The following table gives the mean nearest-neighbour distance, lattice parameter c, formation energy and band gap of 6 crystals of space group Cm that contain oxygen, as calculated with SCAN in VASP 6.6.1.

| crystal | mean nearest-neighbour distance (Å) | c (Å) | formation energy (eV/atom) | band gap (eV) |
|---|---|---|---|---|
| ScIn3O6 | 2.0716 | 6.8537 | −2.2947 | 2.382 |
| ScAlIn2O6 | 1.9777 | 6.7437 | −2.6117 | 2.835 |
| ZnCdSn2O6 | 2.0192 | 6.7373 | −1.6928 | 1.413 |
| ScAl2InO6 | 1.8926 | 6.4219 | −3.0112 | 2.945 |
| ScAl3O6 | 1.8590 | 6.3286 | −3.4142 | 4.886 |
| AlInO3 | 1.8884 | 5.8945 | −2.4648 | 2.647 |

- Crystals with a larger lattice parameter c generally also had a larger mean nearest-neighbour distance.
- A comparison of ScAlIn2O6 and ZnCdSn2O6 gave a contrary result: ScAlIn2O6 had a larger lattice parameter c (6.7437 Å, against 6.7373 Å for ZnCdSn2O6), but its mean nearest-neighbour distance was smaller (1.9777 Å, against 2.0192 Å).
- Of the crystals in the table, ScIn3O6 had the largest mean nearest-neighbour distance, at 2.0716 Å, and ScAl3O6 the smallest, at 1.8590 Å.